For 14 films with (001) faces that contain nitrogen, we report the mean nearest-neighbour distance and surface energy as obtained from calculations with PET-OMat-S, run in UPET 0.3.1.

\begin{tabular}{lrrrr}
\hline
crystal & crystal structure & film & mean nearest-neighbour distance (Å) & surface energy (J/m²) \\
\hline
TaNb2CN2(001) & Immm & 14.0 Å & 2.158 & 1.42 \\
GaN(001) & rock salt & 8.5 Å & 2.105 & 0.79 \\
Hf2TiCN2(001) & I4/mmm & 20.6 Å & 2.202 & 0.75 \\
Ti2CrN3(001) & Immm & 13.2 Å & 2.049 & 2.35 \\
Sc4InN5(001) & I4/m & 6.8 Å & 2.213 & 1.03 \\
Ti2VN3(001) & I4/mmm & 18.8 Å & 2.054 & 0.85 \\
Nb4N5(001) & I4/m & 4.3 Å & 2.107 & 1.07 \\
ZrN(001) & rock salt & 9.2 Å & 2.219 & 1.16 \\
Hf2NbN3(001) & Immm & 14.2 Å & 2.189 & 2.27 \\
ScInN2(001) & I4\_1/amd & 9.1 Å & 2.229 & 0.92 \\
InN(001) & rock salt & 7.0 Å & 2.322 & 0.67 \\
Zr2HfN3(001) & I4/mmm & 6.8 Å & 2.242 & 1.19 \\
YN(001) & rock salt & 7.3 Å & 2.366 & 1.02 \\
Nb2VCN2(001) & I4/mmm & 20.0 Å & 2.109 & 0.26 \\
\hline
\end{tabular}

The mean nearest-neighbour distance is largest for YN(001), with 2.366 Å, and smallest for Ti2CrN3(001), with 2.049 Å. The surface energies do not follow the mean nearest-neighbour distances in any clear way across this set. Although the mean nearest-neighbour distance of Ti2CrN3(001) is close to that of Ti2VN3(001), at 2.049 Å compared with 2.054 Å, the two crystals have clearly different surface energies, 2.35 J/m² for Ti2CrN3(001) and 0.85 J/m² for Ti2VN3(001).